Point defects in crystals that contain oxygen: gap between filled and empty levels and maximum atomic spin moment

Below are gap between filled and empty levels and maximum atomic spin moment of 17 point defects in crystals that contain oxygen. We calculated them with SIESTA at the LDA+U level. We did not relax the structures again here. They had already been relaxed with PBEsol.

```
crystal     crystal structure                                                                   defect  gap between filled and empty levels (eV)  max. spin moment of an atom (μB)
Hf2SiGeO8                 I-4                                                V-doped, cell of 24 atoms                                      1.77                              1.07
TiO2                 P4_2/mnm                                                V-doped, cell of 24 atoms                                      1.62                              0.96
Ti4Bi2O11                C2/m                                                V-doped, cell of 34 atoms                                      1.60                              0.95
TiMnO3                    R3c                                               Ni-doped, cell of 40 atoms                                      1.58                              4.47
NaMgVO4                  Cmcm                                       V-on-Mg antisite, cell of 28 atoms                                      0.99                              2.43
ScBiO3                    R3c                                               Ti-doped, cell of 30 atoms                                      0.34                              0.78
Na2Mn3O7                  P-1                                                N-doped, cell of 24 atoms                                      0.13                              2.97
MnFeC2O6                  R-3                                                B-doped, cell of 40 atoms                                      0.02                              4.65
VCr2O6               P4_2/mnm                                               Bi-doped, cell of 36 atoms                                      0.00                              2.61
K3Ta3B2O12              P-62m                                               Ni-doped, cell of 40 atoms                                      0.00                              1.70
V2Mn2O7                  C2/m                                             Mn vacancy, cell of 32 atoms                                      0.00                              4.35
Li2TaNbO6                  R3                                               Hf-doped, cell of 40 atoms                                      0.00                              0.11
CuRhO2                   R-3m                                               Mn-doped, cell of 28 atoms                                      0.00                              3.96
Li2TiSiO5              P4/nmm                                               Bi-doped, cell of 36 atoms                                      0.00                              0.20
YCuO2                    R-3m                                               Pb-doped, cell of 28 atoms                                      0.00                              0.37
AlGaCu2O4                C2/m  Al vacancy, +2.4% biaxial strain in the (10-10) plane, cell of 31 atoms                                      0.00                              0.32
AlInCu2O4                R-3m                                             In vacancy, cell of 31 atoms                                      0.00                              0.24
```

The maximum atomic spin moment ranges from 0.11 μB for Hf-doped Li2TaNbO6 to 4.65 μB for B-doped MnFeC2O6. We see no clear pattern between maximum atomic spin moment and gap between filled and empty levels in this set. 4 crystals in the table contain manganese. Their mean maximum atomic spin moment is 4.11 μB, compared with 1.21 μB for the remaining ones.